Here we compare 16 crystals of space group P4/mbm in terms of their volume per atom and net spin moment per atom. The values were computed with PBE, using VASP. Only the mean atomic mass is not a calculated quantity here. It is determined by the chemical formula.

| crystal | volume per atom (Å³) | mean atomic mass (u) | net moment per atom (μB) |
|---|---|---|---|
| Y2Co2Hg | 19.86 | 99 | 0.26 |
| Ta3Mn5B2 | 11.84 | 84 | 0.35 |
| Sr2TiRuO6 | 12.29 | 42 | 0.18 |
| La7Mn2Zn | 30.21 | 115 | 0.00 |
| Sc2VCo5B2 | 11.25 | 46 | 0.00 |
| LuNi9Hg2 | 13.53 | 92 | 0.27 |
| Nb2CrB2 | 11.57 | 52 | 0.00 |
| Sc2NiIr5B2 | 13.30 | 113 | 0.08 |
| NbRuPb2O6 | 13.19 | 70 | 0.10 |
| CeB2C2 | 10.89 | 37 | 0.14 |
| Mg2CrAg5C2 | 15.52 | 66 | 0.00 |
| Zr2FeB2 | 12.70 | 52 | 0.06 |
| TaV2Ga2 | 15.09 | 84 | 0.00 |
| Y2Mn2In | 22.03 | 81 | 1.03 |
| V9Co2As4 | 13.73 | 58 | 0.00 |
| Sc3Fe5C2 | 11.82 | 44 | 0.22 |

The volume per atom spans a range from 10.89 Å³ for CeB2C2 to 30.21 Å³ for La7Mn2Zn. Crystals with a higher mean atomic mass mostly show a larger volume per atom too, even if a few do not follow this pattern.

A counterexample is provided by Sc2NiIr5B2 and Y2Mn2In. With a mean atomic mass of 113 u, Sc2NiIr5B2 lies above Y2Mn2In at 81 u, but its volume per atom, at 13.30 Å³, is smaller than the 22.03 Å³ found for Y2Mn2In. Although La7Mn2Zn and Sc2NiIr5B2 share nearly the same mean atomic mass (115 u versus 113 u), they differ clearly in volume per atom, at 30.21 Å³ and 13.30 Å³. If we separate out the 3 crystals that contain manganese, their mean volume per atom comes to 21.36 Å³, while the rest average 13.44 Å³.